## Net spin moments per atom in crystals that contain cobalt

Using VASP and MGGAC, I worked out the net spin moments per atom of 13 crystals that contain cobalt. The results are gathered in the table. All structures were first relaxed with PBEsol, and the calculations start from those. I include the mean atomic mass for reference. It depends only on the formula.

```
crystal              net moment per atom (μB)  mean atomic mass (u)
Co3Pt (Cu3Au type)                      1.526                  93.0
MnCo5Pt2 (I4/mmm)                       1.728                  92.5
Mn2CoPt (P4/mmm)                        2.362                  91.0
Mn5CoPt2 (I4/mmm)                       2.580                  90.5
CoAg2GeSe4 (Pmn2_1)                     0.375                  82.9
MnCo2Ge (Heusler)                       1.258                  61.4
CaCoNiGe2 (I-4m2)                       0.219                  60.6
MnCo (CsCl type)                        2.046                  56.9
Mn2AlCo4Ge (P4/mmm)                     1.143                  55.7
Mn2AlCo4Ge (P4/nmm)                     1.145                  55.7
Sc2GaCo (P4/mmm)                        0.221                  54.6
MnAlCo2 (Heusler)                       1.034                  49.9
Sc2AlCo (P4/mmm)                        0.209                  44.0
```

If I sort the table by net spin moment per atom, Mn5CoPt2 comes out on top at 2.580 μB and Sc2AlCo at the bottom at 0.209 μB. Crystals with a higher mean atomic mass mostly turn out to have a larger net spin moment per atom as well. Co3Pt and Mn5CoPt2 break the pattern. With 93.0 u, Co3Pt has the higher mean atomic mass (against 90.5 u for Mn5CoPt2), while its net spin moment per atom of 1.526 μB is smaller than the 2.580 μB of Mn5CoPt2. The 4 crystals that contain platinum have a mean net spin moment per atom of 2.049 μB, the others one of 0.850 μB.